Here are 10 crystals of space group R3m with their minimum direct gaps, calculated with LDA (VWN) using FLEUR MaX-R8.1. Relaxation of the structures was done earlier, with PBE+D3(BJ). The average atomic mass column needs no calculation beyond the formula itself. Calculations of this kind don't show whether all of these crystals can actually be made, and some of them exist only on paper.

| crystal | mean atomic mass (u) | minimum direct gap (eV) |
|---|---|---|
| Bi2Te2S | 141.04 | 0.5 |
| WSe2 | 113.93 | 1.7 |
| GaInTeSe | 97.78 | 0.2 |
| LiInPCl | 47.05 | 1.3 |
| Mg2PBr | 39.87 | 0.2 |
| Al2SeS | 41.25 | 2.2 |
| GaSe | 74.35 | 0.6 |
| InSbTeSe2 | 104.42 | 0.9 |
| LuAgPF | 83.20 | 0.6 |
| GaInS2 | 62.17 | 0.7 |

I can't see any clear relation between the minimum direct gap and the mean atomic mass in this table.